# Calculated values of density of states near the Fermi level, lattice parameter c and volume per atom across crystals of space group P6_222

The table below lists the calculated density of states near the Fermi level, lattice parameter c and volume per atom of 7 crystals of space group P6_222. All values were obtained with RPBE in VASP.

\begin{tabular}{lrrr}
\hline
crystal & DOS within 0.2 eV of the Fermi level (states/eV per atom) & c (Å) & volume per atom (Å³) \\
\hline
Al2Sn & 0.515 & 7.9879 & 21.3 \\
TaAs2 & 0.574 & 7.3350 & 17.3 \\
Al2Si & 0.417 & 7.2629 & 16.1 \\
NbAl2 & 0.812 & 7.0397 & 17.3 \\
TaAl2 & 0.691 & 6.9994 & 17.2 \\
TaGe2 & 0.382 & 6.8484 & 16.8 \\
TaSi2 & 0.366 & 6.6197 & 14.9 \\
\hline
\end{tabular}

The values of the volume per atom span from 14.9 Å³, found for TaSi2, to 21.3 Å³, found for Al2Sn. As a rule, though not without exceptions, a larger volume per atom goes along with a larger lattice parameter c in this set.

An exception is TaAl2: its volume per atom is larger than that of Al2Si (17.2 Å³ against 16.1 Å³), yet its lattice parameter c is smaller (6.9994 Å against 7.2629 Å). Averaged over the 4 crystals that contain tantalum, the volume per atom is 16.6 Å³, compared with 18.2 Å³ for the remaining ones.